## Table of mean nearest-neighbour distance and work function for films with (001) faces

Table lists 19 films with (001) faces with mean nearest-neighbour distance and work function, calculated with PBE in Quantum ESPRESSO 7.5.

```
crystal,crystal structure,film,mean nearest-neighbour distance (Å),work function (eV)
Ca2Sn(001),Pnma,19.2 Å,3.22,3.2
SrPtSi(001),P2_13,13.1 Å,2.60,3.3
Mg2MnB6(001),C2/m,12.4 Å,1.91,3.7
ZrC(001),rock salt,7.1 Å,2.30,3.8
ZrPtSi(001),Pnma,11.4 Å,2.58,3.8
In(001),I4/mmm,4.6 Å,3.29,3.8
Al12W(001),Im-3,11.4 Å,2.70,4.0
MnS(001),rock salt,10.2 Å,2.53,4.2
Sn4Sb(001),–,"8 Å, Sb at the surface",3.07,4.3
Nb5Fe2(001),–,"12 Å, Fe at the surface",2.72,4.3
PdSi(001),P4/nmm,5.0 Å,2.46,4.4
Te(001),–,"10 Å, Te at the surface",3.05,4.4
TiC(001),–,"9 Å, Ti at the surface",2.12,4.4
SnP(001),rock salt,5.6 Å,2.69,4.6
MnB(001),–,"8 Å, Mn at the surface",1.93,4.8
CdO(001),rock salt,7.2 Å,2.38,5.0
Pd2Pt(001),I4/mmm,17.8 Å,2.78,5.0
RhRu3(001),Cmcm,8.6 Å,2.60,5.1
Ga3In3Bi4P2(001),–,"15 Å, P at the surface",2.89,5.2
```

Range of work function: from 3.2 eV for Ca2Sn(001) to 5.2 eV for Ga3In3Bi4P2(001). Work function versus mean nearest-neighbour distance: no discernible pattern. ZrPtSi(001) and RhRu3(001) match closely in mean nearest-neighbour distance (2.58 Å vs 2.60 Å) while differing in work function (3.8 eV vs 5.1 eV).